### Table of density and volume per atom, crystals of space group Fmmm

Calculated density and volume per atom for 11 crystals of space group Fmmm follow. Method: r2SCAN, program: the unnamed code. The mean atomic mass column comes from the chemical formula, not from the calculations.

| crystal | mean atomic mass (u) | density (g/cm³) | volume per atom (Å³) |
|---|---|---|---|
| I | 126.90 | 5.20 | 40.55 |
| Y | 88.91 | 4.36 | 33.83 |
| Te | 127.60 | 6.29 | 33.66 |
| Bi | 208.98 | 11.09 | 31.30 |
| In | 114.82 | 6.91 | 27.59 |
| Sc | 44.96 | 2.95 | 25.31 |
| Nb | 92.91 | 8.24 | 18.72 |
| Pd | 106.42 | 10.88 | 16.24 |
| Re | 186.21 | 19.60 | 15.77 |
| Ni | 58.69 | 8.45 | 11.53 |
| B | 10.81 | 2.66 | 6.75 |

Density ranges from 2.66 g/cm³ for B to 19.60 g/cm³ for Re. The table shows a tendency for mean atomic mass to follow density. Crystals with a higher density mostly have a higher mean atomic mass. An exception: Ni has a higher density than I (8.45 g/cm³, 5.20 g/cm³), while its mean atomic mass of 58.69 u is lower than the 126.90 u of I. I is less dense than Ni although its atoms are heavier. The reason is space: its volume per atom is 40.55 Å³, against 11.53 Å³ for Ni. Density is mean atomic mass over volume per atom, so the extra room decides it. Similar density does not mean similar mean atomic mass. Bi: 11.09 g/cm³, 208.98 u. Pd: 10.88 g/cm³, 106.42 u.